## Minimum direct gap and formation energy in crystals that contain phosphorus

Listed are 10 crystals that contain phosphorus with their minimum direct gap and formation energy, as calculated with PBEsol in Quantum ESPRESSO. Mean atomic mass is fixed by the formula and needs no calculation.

| crystal | minimum direct gap (eV) | mean atomic mass (u) | formation energy (eV/atom) |
|---|---|---|---|
| Si2BP (I-42d) | 0.2 | 24.5 | -0.1822 |
| Ga5As2P3 (I-4m2) | 1.2 | 59.1 | -0.3595 |
| Ga5BP6 (Cm) | 1.5 | 45.4 | -0.3404 |
| Ga2In4As3P3 (Cm) | 0.2 | 76.4 | -0.2277 |
| B6PN5 (Cm) | 1.9 | 13.8 | -0.8788 |
| SrLi4P2 (R-3m) | 1.7 | 25.3 | -0.8521 |
| Ca2PBr (R-3m) | 1.7 | 47.8 | -1.6499 |
| Ga5SbAs2P2 (Cm) | 0.5 | 68.2 | -0.2874 |
| Al2Ga3AsP4 (Cm) | 1.7 | 46.2 | -0.4515 |
| Ca2ZnP2 (I4/mmm) | 1.1 | 41.5 | -0.8409 |

Crystals with a higher formation energy generally have a smaller minimum direct gap. Ga5BP6 departs from this: its formation energy is higher than that of Ca2ZnP2 (-0.3404 eV/atom against -0.8409 eV/atom), yet its minimum direct gap is larger (1.5 eV against 1.1 eV).